This table gives calculated outward shift of the neighbours and maximum shift of a host atom for 13 point defects in crystals that contain silicon. The calculations used GFN1-xTB and were run in tblite.

```
crystal   crystal structure                                                                                    defect  mean outward shift of neighbours (Å)  max. shift of a host atom (Å)
Si4Ge3C               P-43m                                                        C-on-Si antisite, cell of 32 atoms                                  −0.4                            0.4
Si2Ge3Sn                 Cm                                         Si-on-Ge antisite (site 1 of 6), cell of 24 atoms                                   0.0                            0.1
Si7GeSn2               Imm2                                                Si vacancy (site 3 of 7), cell of 29 atoms                                  −0.4                            0.6
Si4Ge5Sn                 Cm                                                Ge vacancy (site 5 of 5), cell of 29 atoms                                  −0.5                            1.9
Si2GeSn                Pmm2              Ge-on-Sn antisite, −2.4% biaxial strain in the (001) plane, cell of 32 atoms                                  −0.1                            0.2
Si3Sn                  Cmcm                                                       Si-on-Sn antisite, cell of 32 atoms                                  −0.2                            0.2
TiSi4C5                  Cm                                          C-on-Si antisite (site 4 of 4), cell of 30 atoms                                  −0.3                            0.3
Si7Ge                 P-4m2  Ge-on-Si antisite (site 2 of 4), −3% biaxial strain in the (001) plane, cell of 32 atoms                                   0.1                            0.1
SiGe4                  C2/m                                                Ge vacancy (site 4 of 4), cell of 29 atoms                                  −0.1                            0.2
ZrSi5N8                 I-4                                         Zr-on-Si antisite (site 2 of 2), cell of 28 atoms                                   0.2                            0.2
Si5GeSn2               Cmm2                                                       Si-on-Sn antisite, cell of 32 atoms                                  −0.2                            0.4
SiGeSn2               P-4m2              Sn-on-Ge antisite, +0.5% biaxial strain in the (001) plane, cell of 32 atoms                                   0.1                            0.1
SiGe7                  Amm2                                                Ge vacancy (site 2 of 5), cell of 31 atoms                                  −0.1                            0.1
```

A larger outward shift of the neighbours tends to go with a smaller maximum shift of a host atom, although the relation is not strict. The tendency does not hold for the Zr-on-Si antisite in ZrSi5N8 and the Ge vacancy in SiGe7: the Zr-on-Si antisite in ZrSi5N8 has the larger outward shift of the neighbours of the two, 0.2 Å against −0.1 Å, but its maximum shift of a host atom, 0.2 Å, is larger than that of the Ge vacancy in SiGe7, 0.1 Å. Among these crystals, the Zr-on-Si antisite in ZrSi5N8 shows the largest outward shift of the neighbours (0.2 Å), while the Ge vacancy in Si4Ge5Sn shows the smallest (−0.5 Å).